### Crystals of space group P2/m: volume per atom and density

For 14 crystals of space group P2/m, the volume per atom and density were calculated with PBEsol using VASP 6.6.1, and the results are given below. The column for mean atomic mass was derived from the chemical formula, not calculated.

| crystal | volume per atom (Å³) | mean atomic mass (u) | density (g/cm³) |
|---|---|---|---|
| ScInTe2Se | 26.66 | 99 | 6.2 |
| YGaTl2Se4 | 26.03 | 110 | 7.0 |
| AlSbP2I2 | 26.01 | 77 | 4.9 |
| Pd5PtSn8 | 20.81 | 120 | 9.6 |
| Cd8SeS7 | 20.07 | 75 | 6.2 |
| TaFeSe2O2 | 15.65 | 71 | 7.5 |
| LiZnGa2 | 15.33 | 53 | 5.7 |
| Cu2AgPt | 13.77 | 108 | 13.0 |
| Al3Co2Ag | 13.04 | 51 | 6.5 |
| Mg3HgF8 | 12.23 | 35 | 4.8 |
| ZrHfW2O8 | 11.91 | 64 | 8.9 |
| Al3CoNi2 | 11.59 | 43 | 6.1 |
| AlGaAg2O4 | 11.44 | 47 | 6.8 |
| FeNi | 10.79 | 57 | 8.8 |

ScInTe2Se had the largest volume per atom in the table (26.66 Å³), and FeNi had the smallest volume per atom (10.79 Å³). A larger volume per atom generally went together with a higher mean atomic mass. One exception was Mg3HgF8: its volume per atom was larger than that of FeNi (12.23 Å³ against 10.79 Å³), yet its mean atomic mass was lower (35 u against 57 u).

It was not shown by calculations of this kind that all of these crystals can be made, and some exist only on paper.